This table gathers calculated values of the band gap and surface energy for 8 films with (010) faces. All of them come from r2SCAN calculations run in VASP.

| crystal | crystal structure | film | band gap (eV) | surface energy (J/m²) |
|---|---|---|---|---|
| NiCu2(010) | Immm | 7.0 Å | 0.000 | 2.02 |
| YNiC2(010) | Amm2 | 6.7 Å | 0.000 | 2.31 |
| NiSi(010) | Pmmn | 16.4 Å | 0.000 | 1.77 |
| VCrAs2(010) | Pmc2_1 | 6.2 Å | 0.000 | 2.27 |
| NiPdSi2(010) | Pmn2_1 | 10.7 Å | 0.000 | 1.77 |
| Al2BAs3(010) | Imm2 | 22.8 Å | 0.894 | 1.09 |
| ScInN2(010) | Pmmn | 9.2 Å | 1.730 | 1.10 |
| KClO3(010) | P2_1/m | 16.8 Å | 5.744 | 0.24 |

The two properties tend to move in opposite directions: where the surface energy is higher, the band gap is usually smaller. A counterexample appears with ScInN2(010) and Al2BAs3(010): with 1.10 J/m² against 1.09 J/m², ScInN2(010) has the higher surface energy, and still its band gap is larger, at 1.730 eV compared with 0.894 eV.